**Crystals that contain nitrogen: calculated minimum direct gap and effective electron mass**

I ran PBE calculations in CP2K 2026.2 for 7 crystals that contain nitrogen, and the table below gives the minimum direct gap and effective electron mass that came out of them. I should add that the structures used here had already been relaxed with PBEsol. The mean atomic mass is listed only for reference, since it follows from the formula rather than from the calculations.

| crystal | structure | minimum direct gap (eV) | mean atomic mass (u) | electron mass (mₑ) |
|---|---|---|---|---|
| YInN2 | P3m1 | 0.81 | 57.94 | 0.139 |
| Sc3BN4 | Pm | 0.98 | 25.21 | 0.908 |
| Sc2Ga3InN6 | P31m | 2.06 | 41.50 | 0.225 |
| ScGa5N6 | Cm | 2.17 | 39.80 | 0.208 |
| HfSi2N4 | P2_1/m | 2.27 | 41.53 | 0.961 |
| Sc2Al2InN5 | R-3m | 2.33 | 32.87 | 0.536 |
| ScAlN2 | R3m | 3.18 | 24.99 | 1.859 |

The effective electron mass and the minimum direct gap broadly go together here, so that a larger effective electron mass usually comes with a larger minimum direct gap. Sc3BN4 and ScGa5N6 go against the trend. With an effective electron mass of 0.908 mₑ, Sc3BN4 lies above ScGa5N6 at 0.208 mₑ, while its minimum direct gap is smaller, at 0.98 eV against 2.17 eV. The largest minimum direct gap belongs to ScAlN2 and the smallest minimum direct gap belongs to YInN2, with values of 3.18 eV and 0.81 eV.